What you see in the table are the lattice parameter a and density of 10 crystals of space group P3m1 that contain carbon, calculated with PBEsol using GPAW. We didn't compute the mean atomic mass. It is set by the formula of each crystal.

| crystal | mean atomic mass (u) | a (Å) | density (g/cm³) |
|---|---|---|---|
| MgAl2GeC | 32.6 | 3.736 | 3.511 |
| Nb3Al3C4 | 40.8 | 3.097 | 5.472 |
| ZrSi5SnC5 | 34.2 | 3.159 | 4.364 |
| ZrGeC2 | 47.0 | 3.446 | 5.528 |
| HfMoC | 95.5 | 3.109 | 11.455 |
| HfMoCO | 75.6 | 2.961 | 11.215 |
| HfTaVC3 | 74.4 | 3.131 | 11.554 |
| HfTiSi2C4 | 41.3 | 3.231 | 5.575 |
| TaSi4C5 | 35.3 | 3.128 | 5.279 |
| Ta4PtSnC4 | 108.6 | 3.576 | 11.585 |

The mean atomic mass and the lattice parameter a seem unrelated for these crystals, at least in any way the table makes clear.